Crystals of space group Pmmm, calculated density, Poisson's ratio, longitudinal speed of sound and transverse speed of sound

For 9 crystals of space group Pmmm, the density, Poisson's ratio, longitudinal speed of sound and transverse speed of sound were calculated at the PET-OMat-S level in UPET. The results are tabulated below.

\begin{tabular}{lrrrr}
\hline
crystal & density (g/cm³) & Poisson's ratio & longitudinal speed of sound (km/s) & transverse speed of sound (km/s) \\
\hline
FeNiPdRh & 10.161 & 0.2761 & 5.147 & 2.863 \\
Mn2HgSn & 9.874 & 0.2905 & 2.953 & 1.605 \\
HfNbGa4 & 8.793 & 0.2842 & 4.423 & 2.429 \\
Nd2Zn3Tl3 & 9.272 & 0.3097 & 2.916 & 1.531 \\
HfCrGa4 & 8.459 & 0.3267 & 3.775 & 1.915 \\
MnFe3Ni2Pt2 & 11.823 & 0.2523 & 4.375 & 2.518 \\
Fe2Ni4PdPt & 10.881 & 0.2790 & 4.981 & 2.757 \\
NiIr & 16.198 & 0.3009 & 5.078 & 2.710 \\
NbCoNiRu & 9.814 & 0.2789 & 6.093 & 3.374 \\
\hline
\end{tabular}

Crystals with a higher longitudinal speed of sound generally had a higher transverse speed of sound as well. HfNbGa4 and MnFe3Ni2Pt2 went against this trend. HfNbGa4 had the higher longitudinal speed of sound of the two (4.423 km/s against 4.375 km/s), yet its transverse speed of sound was lower: 2.429 km/s against 2.518 km/s. A mean transverse speed of sound of 2.844 km/s was found for the 5 crystals that contain nickel, compared with 1.870 km/s for the remainder.